Here are the gap between filled and empty levels, change in volume per atom, maximum atomic spin moment and distance to the site's neighbours of 10 fluorine-doped crystals, as obtained from PBEsol calculations with the unnamed plane-wave code.

| crystal | crystal structure | defect | gap between filled and empty levels (eV) | change in volume (%) | max. spin moment of an atom (μB) | mean distance to neighbours (Å) |
|---|---|---|---|---|---|---|
| TiNiO3 | R-3 | F-doped, cell of 40 atoms | 0.00 | 0.812 | 1.478 | 2.14 |
| BaSi2 | Pnma | F-doped, cell of 24 atoms | 0.00 | -0.294 | 0.074 | 2.54 |
| Ba2LaRuO6 | P-1 | F-doped, cell of 40 atoms | 0.00 | 0.372 | 1.568 | 2.12 |
| GdTaO4 | C2/c | F-doped, cell of 24 atoms | 0.00 | 1.528 | 6.780 | 2.08 |
| La5YO9 | Cm | F-doped, cell of 30 atoms | 0.26 | 1.214 | 0.034 | 2.49 |
| GeO2 | P4_12_12 | F-doped, cell of 24 atoms | 0.41 | 4.786 | 0.131 | 2.14 |
| CaCO3 | R-3c | F-doped, cell of 40 atoms | 0.47 | 0.384 | 0.228 | 1.51 |
| Mg2SiO4 | P-3m1 | F-doped, cell of 42 atoms | 0.55 | 1.772 | 0.116 | 1.93 |
| Li3AsO4 | Pmn2_1 | F-doped, cell of 32 atoms | 0.61 | 1.688 | 0.131 | 1.84 |
| Na4SeSO8 | F222 | F-doped, cell of 28 atoms | 0.62 | 2.019 | 0.199 | 2.21 |

There is a tendency for the gap between filled and empty levels to be larger where the change in volume per atom is larger. F-doped GdTaO4 has a larger change in volume per atom than F-doped CaCO3 (1.528 % vs. 0.384 %), yet the gap between filled and empty levels of F-doped GdTaO4 is smaller: 0.00 eV vs. 0.47 eV.